For 11 crystals of space group F-43m that contain oxygen, the table gives the band gap and lattice parameter a as calculated with LDA in GPAW.

| crystal | band gap (eV) | a (Å) |
|---|---|---|
| CaLaTiAlO6 | 2.9 | 7.5446 |
| LaTiAlSnO6 | 1.9 | 7.6111 |
| BeMoO4 | 4.2 | 7.7017 |
| BeWO4 | 4.9 | 7.7404 |
| BaSrNbAlO6 | 3.1 | 7.7881 |
| TiSiO4 | 4.2 | 7.8692 |
| SrHfTiPbO6 | 2.6 | 7.9479 |
| BaSrHfTiO6 | 2.5 | 8.0018 |
| BaCaScTaO6 | 3.1 | 8.0193 |
| HfSiO4 | 4.7 | 8.1767 |
| Zn4WO7 | 2.6 | 8.4016 |

BeWO4 tops the table in band gap with 4.9 eV, while LaTiAlSnO6 is at the bottom with 1.9 eV. Across these crystals, lattice parameter a and band gap do not follow each other in any clear way. The 3 crystals that contain aluminium have a mean band gap of 2.6 eV, the others one of 3.6 eV.